Calculations with PBE in the unnamed code gave the density and volume per atom of 12 crystals that contain chlorine. These values are collected in the table.

```
crystal            density (g/cm³)  volume per atom (Å³)
KCl (zinc blende)             1.40                  44.1
Na2Cl (Cmmm)                  1.57                  28.6
LaAl4Cl3 (P6/mmm)             1.86                  39.5
Zn2In2Cl5 (Cmmm)              2.02                  49.1
Si3Cl2 (P6mm)                 2.27                  22.7
Al2Cl2F (R-3m)                2.46                  19.4
GeCl3 (ReO3 type)             2.51                  29.6
Sc3Cl2 (P-3m1)                2.94                  23.2
CsScCl3 (I4/mcm)              3.38                  27.9
Zr2Cl (P4/mmm)                5.75                  21.0
Zr4Cl (Pm-3m)                 5.90                  22.5
Fe3Cl (I4/mmm)                6.12                  13.8
```

The volume per atom ranges from 13.8 Å³ for Fe3Cl to 49.1 Å³ for Zn2In2Cl5. Where the volume per atom is larger, the density is mostly lower.

CsScCl3 is an exception. Its volume per atom is larger than that of Al2Cl2F, 27.9 Å³ against 19.4 Å³. Yet its density is higher, 3.38 g/cm³ against 2.46 g/cm³. CsScCl3 is denser than Al2Cl2F despite its larger volume per atom. The explanation lies in the atoms. Those of CsScCl3 average 56.8 u. Those of Al2Cl2F average 28.8 u. Since density is mass per atom over volume per atom, this settles it. Si3Cl2 and Zr4Cl have nearly the same volume per atom, 22.7 Å³ and 22.5 Å³. Their density differs clearly, 2.27 g/cm³ against 5.90 g/cm³.